### The calculated density, volume per atom and Young's modulus of a set of crystals of space group Cm that contain phosphorus

For each of 20 crystals of space group Cm that contain phosphorus, the table gives the density, volume per atom and Young's modulus, computed with MACE-MPA-0+D3(BJ) using the MACE 0.3.16 code.

<table>
<tr><th>crystal</th><th>density (g/cm³)</th><th>volume per atom (Å³)</th><th>Young's modulus (GPa)</th></tr>
<tr><td>Al3In3Sb2As2P2</td><td>4.7</td><td>26.15</td><td>70.1</td></tr>
<tr><td>Ga5InP6</td><td>4.2</td><td>21.22</td><td>102.8</td></tr>
<tr><td>Ga6Sb3As2P</td><td>5.3</td><td>25.23</td><td>81.9</td></tr>
<tr><td>Al5InAs5P</td><td>3.9</td><td>23.12</td><td>90.6</td></tr>
<tr><td>Ga2In4Sb3P3</td><td>5.3</td><td>27.78</td><td>61.6</td></tr>
<tr><td>Zn3In3AsP2Te3</td><td>5.3</td><td>27.47</td><td>59.0</td></tr>
<tr><td>In6SbAsP4</td><td>5.1</td><td>27.51</td><td>65.3</td></tr>
<tr><td>In6SbAs2P3</td><td>5.2</td><td>28.03</td><td>61.1</td></tr>
<tr><td>AlIn5P2N4</td><td>5.8</td><td>17.21</td><td>92.6</td></tr>
<tr><td>AlB3PN3</td><td>2.5</td><td>11.06</td><td>118.3</td></tr>
<tr><td>Al6Sb5P</td><td>4.1</td><td>27.12</td><td>71.4</td></tr>
<tr><td>Al2GaAs2P</td><td>3.9</td><td>21.89</td><td>101.5</td></tr>
<tr><td>In6SbAs4P</td><td>5.4</td><td>29.04</td><td>57.8</td></tr>
<tr><td>Al8AsP7</td><td>2.6</td><td>20.42</td><td>112.7</td></tr>
<tr><td>Al4Ga4PN7</td><td>4.5</td><td>11.95</td><td>204.2</td></tr>
<tr><td>Al3In3SbAs2P3</td><td>4.4</td><td>25.06</td><td>77.9</td></tr>
<tr><td>Ga3SbAsP</td><td>5.1</td><td>23.77</td><td>90.3</td></tr>
<tr><td>Ga3In3AsP5</td><td>4.6</td><td>23.53</td><td>88.2</td></tr>
<tr><td>TaNb2P3</td><td>8.4</td><td>15.06</td><td>336.0</td></tr>
<tr><td>Ga6SbAsP4</td><td>4.7</td><td>21.86</td><td>105.5</td></tr>
</table>

A larger volume per atom tends to go with a lower Young's modulus in this table. The trend is not without exceptions. The volume per atom of Ga6SbAsP4 is larger than that of AlIn5P2N4, 21.86 Å³ compared with 17.21 Å³, but the Young's modulus of Ga6SbAsP4 is higher: 105.5 GPa against 92.6 GPa. A mean Young's modulus of 75.2 GPa for the 11 crystals that contain indium compares with 135.8 GPa for all the others. Of all the crystals here, TaNb2P3 has the highest Young's modulus, at 336.0 GPa, and In6SbAs4P the lowest Young's modulus, at 57.8 GPa.